## Calculated net spin moments per atom for crystals that contain barium

Values of net spin moments per atom for 12 crystals that contain barium follow. They were calculated with LDA in FLEUR MaX-R8.1. The crystal structures had been relaxed with PBEsol before these calculations. Unlike the other columns, the mean atomic mass is taken from the formula.

\begin{tabular}{lrr}
\hline
crystal & mean atomic mass (u) & net moment per atom (μB) \\
\hline
BaMnAu2 (P4/mmm) & 146.55 & 1.04 \\
BaMnPd2 (P4/mmm) & 101.28 & 1.11 \\
Ba2TaRuO6 (Fm-3m) & 65.27 & 0.09 \\
Ba2NiWO6 (Fm-3m) & 61.32 & 0.20 \\
Ba2MnWO6 (Fm-3m) & 60.94 & 0.48 \\
Ba2TaFeO6 (Fm-3m) & 60.74 & 0.48 \\
Ba2CaOsO6 (Fm-3m) & 60.10 & 0.03 \\
BaRuO3 (cubic perovskite) & 57.28 & 0.19 \\
BaSrNiWO6 (F-43m) & 56.35 & 0.20 \\
BaSrLaRuO6 (R3) & 56.09 & 0.30 \\
Ba2TiRuO6 (P4/mmm) & 51.96 & 0.00 \\
BaTiFe2O6 (R3) & 39.29 & 0.00 \\
\hline
\end{tabular}

Crystals with a larger net spin moment per atom mostly have a higher mean atomic mass. Compared with Ba2TaRuO6, BaSrLaRuO6 has the larger net spin moment per atom (0.30 μB against 0.09 μB), yet its mean atomic mass of 56.09 u is lower than the 65.27 u of Ba2TaRuO6.